For 9 crystals that contain tellurium, the table gives the shear modulus, transverse speed of sound and formation energy as calculated in SevenNet at the SevenNet-l3i5 level.

| crystal | structure | shear modulus (GPa) | transverse speed of sound (km/s) | formation energy (eV/atom) |
|---|---|---|---|---|
| ZnHgTeSe | P3m1 | 14.24 | 1.5 | −0.361 |
| AlGa3Ag4Te8 | C2 | 13.03 | 1.5 | −0.314 |
| Si2TeS3 | C2 | 14.60 | 2.2 | −0.468 |
| PdPtTe2 | P-3m1 | 11.48 | 1.1 | −0.316 |
| Mg4TeSeS2 | Cm | 16.83 | 2.4 | −1.211 |
| Zn2Cd2TeSe3 | Pmm2 | 16.95 | 1.8 | −0.605 |
| LiInTe2 | R-3m | 12.78 | 1.5 | −0.529 |
| Sn2Te3Se | R-3m | 7.51 | 1.1 | −0.139 |
| Zn4TeSeS2 | P3m1 | 18.34 | 2.0 | −0.646 |

The formation energy ranges from −1.211 eV/atom for Mg4TeSeS2 to −0.139 eV/atom for Sn2Te3Se. There is a tendency for the formation energy to be lower when the transverse speed of sound is higher. Si2TeS3 and Zn2Cd2TeSe3 run counter to this tendency. The transverse speed of sound of Si2TeS3 (2.2 km/s) exceeds that of Zn2Cd2TeSe3 (1.8 km/s), whereas the formation energy of Si2TeS3 (−0.468 eV/atom) is higher than that of Zn2Cd2TeSe3 (−0.605 eV/atom). For the 3 entries that contain sulfur, the mean formation energy comes to −0.775 eV/atom. The other entries average −0.377 eV/atom.